Crystals of three elements: minimum direct gap and isotopically pure lattice thermal conductivity at 300 K

Listed are 7 crystals of three elements together with their minimum direct gap and isotopically pure lattice thermal conductivity at 300 K. The numbers come from calculations with PBEsol, run in VASP.

| crystal | minimum direct gap (eV) | lattice thermal conductivity at 300 K, single isotopes (W/(m K)) |
|---|---|---|
| BaLiF3 (cubic perovskite) | 6.610 | 2.8 |
| Al2InN3 (P-3m1) | 2.913 | 14.4 |
| LaSc3N4 (P-43m) | 2.071 | 22.3 |
| Zn2BeS3 (P3m1) | 2.746 | 24.5 |
| Ga2AsP (P-4m2) | 1.045 | 38.9 |
| GaInN2 (I-42d) | 0.420 | 61.3 |
| B2BiAs (P-4m2) | 0.737 | 143.0 |

Crystals with a higher isotopically pure lattice thermal conductivity at 300 K tend to have a smaller minimum direct gap, though the trend has exceptions. Compare Zn2BeS3 with LaSc3N4. The isotopically pure lattice thermal conductivity at 300 K is 24.5 W/(m K) for Zn2BeS3 and 22.3 W/(m K) for LaSc3N4, so Zn2BeS3 has the higher isotopically pure lattice thermal conductivity at 300 K. Even so, its minimum direct gap is larger: 2.746 eV against 2.071 eV. The minimum direct gap spans a range from 0.420 eV for GaInN2 up to 6.610 eV for BaLiF3, which mark the smallest and largest values in the set.